**Calculated formation energy and net spin moment per atom of crystals of four elements**

All entries in the table come from PBE+U calculations in VASP 6.6.1 and give the formation energy and net spin moment per atom of 6 crystals of four elements.

\begin{tabular}{lrr}
\hline
crystal & formation energy (eV/atom) & net moment per atom (μB) \\
\hline
Y2TiNiO6 (P2\_1/c) & -3.345 & 0.20 \\
RbMnPbF7 (Cmcm) & -2.698 & 0.00 \\
NaCaVF6 (P-31c) & -3.546 & 0.22 \\
Cs2MnCuF6 (R3m) & -2.657 & 0.10 \\
Ba4Ga2Ni2O9 (Fmmm) & -2.281 & 0.00 \\
Sr2LuCr3O8 (P4/mmm) & -2.827 & 0.00 \\
\hline
\end{tabular}

Crystals with a higher formation energy tend to have a smaller net spin moment per atom. Cs2MnCuF6 runs against this trend: its formation energy is higher than that of Sr2LuCr3O8 (-2.657 eV/atom against -2.827 eV/atom), yet its net spin moment per atom is larger (0.10 μB against 0.00 μB).

Such calculations leave open whether all of these crystals can be made. Several are so far only on paper.